### Calculated effective hole mass and effective electron mass of crystals of four elements

For 11 crystals of four elements, the effective hole mass and effective electron mass were calculated with LAK, using VASP. The table collects the results.

<table>
<tr><th>crystal</th><th>structure</th><th>hole mass (mₑ)</th><th>electron mass (mₑ)</th></tr>
<tr><td>Cs2AgAsCl6</td><td>Fm-3m</td><td>0.4</td><td>0.365</td></tr>
<tr><td>ZrTiPb2O6</td><td>Imm2</td><td>0.6</td><td>1.003</td></tr>
<tr><td>CsCdBrCl2</td><td>P4/mmm</td><td>0.6</td><td>0.262</td></tr>
<tr><td>PbSbAsO6</td><td>P312</td><td>0.7</td><td>0.388</td></tr>
<tr><td>HfTiPb2O6</td><td>R3m</td><td>0.7</td><td>1.451</td></tr>
<tr><td>LuYH6O6</td><td>P-6</td><td>1.1</td><td>0.566</td></tr>
<tr><td>LaYH6O6</td><td>P-6</td><td>1.1</td><td>0.612</td></tr>
<tr><td>YScH6O6</td><td>P-6</td><td>1.1</td><td>0.638</td></tr>
<tr><td>ScAlIn2N4</td><td>Cm</td><td>1.4</td><td>0.220</td></tr>
<tr><td>SnPbB2O6</td><td>R-3</td><td>1.9</td><td>0.517</td></tr>
<tr><td>Hf2TiSiO8</td><td>I-4m2</td><td>4.6</td><td>1.802</td></tr>
</table>

Knowing the effective hole mass of a crystal here says little about its effective electron mass. A mean effective electron mass of 1.419 mₑ holds for the 3 crystals that contain titanium, against 0.446 mₑ for the rest. Some of the crystals listed exist only on paper. The calculations do not tell which of them can be made.